## Electron affinity, band gap and ionisation energy computed for films that contain silicon

The following table gives calculated values of electron affinity, band gap and ionisation energy for 9 films that contain silicon. All calculations used RPBE and were run in GPAW. These calculations start from structures relaxed with PBE.

```
crystal,crystal structure,film,electron affinity (eV),band gap (eV),ionisation energy (eV)
TiSiC2(11-20),P3m1,9.7 Å,3.119,0.9,4.1
SiGeSn2(11-20),R3m,"8.7 Å, H-capped",3.417,1.0,4.4
Si2GeC(11-20),P3m1,3.5 Å,4.036,0.6,4.7
SiSn(110),zinc blende,"4.3 Å, H-capped",2.802,2.1,4.9
SiC(10-10),wurtzite,"8.0 Å, H-capped",1.889,3.0,4.9
SiO2(010),Cc,8.8 Å,4.283,1.8,6.1
SnSiO4(010),Cmmm,9.8 Å,5.544,1.3,6.8
SiGeO4(110),C222_1,5.1 Å,3.668,4.4,8.1
SiCO4(110),C222_1,4.5 Å,1.412,6.7,8.1
```

The ionisation energy and the band gap tend to rise together: where the ionisation energy is higher, the band gap is usually larger too. Compare SnSiO4(010) and SiC(10-10): the ionisation energy is 6.8 eV for SnSiO4(010) and 4.9 eV for SiC(10-10), so SnSiO4(010) has the higher ionisation energy. Its band gap, however, is smaller: 1.3 eV against 3.0 eV.